Computed net spin moments per atom of crystals that contain manganese

The table covers 12 crystals that contain manganese. Their net spin moments per atom were not measured but calculated, using r2SCAN as implemented in VASP. The structures used here had first been relaxed with PBE+U. The mean atomic mass was worked out from the formula and was not part of the computed results.

| crystal | structure | net moment per atom (μB) | mean atomic mass (u) |
|---|---|---|---|
| Rb3Mn2ZnF9 | P6_3/mmc | 0.00 | 40.18 |
| Mn3FeF8 | P-4 | 0.00 | 31.05 |
| MnAgGe2O6 | P2 | 0.00 | 40.41 |
| Na2MnCrO4 | C2/c | 0.00 | 27.11 |
| MnGa7Bi4O18 | P2 | 0.13 | 55.56 |
| Mn3Fe4AgO12 | C2/m | 0.17 | 34.40 |
| VMnBiO6 | P4_2nm | 0.37 | 45.65 |
| Mn3Ni2O8 | Cmce | 0.39 | 31.55 |
| MnWO5 | P4/n | 0.43 | 45.54 |
| MnSiO4 | P2_13 | 0.50 | 24.50 |
| Mn3Ni4SnO12 | Im-3 | 0.82 | 35.51 |
| KMn4F13 | I-4 | 0.89 | 28.10 |

The net spin moment per atom and the mean atomic mass showed no clear relation in this table.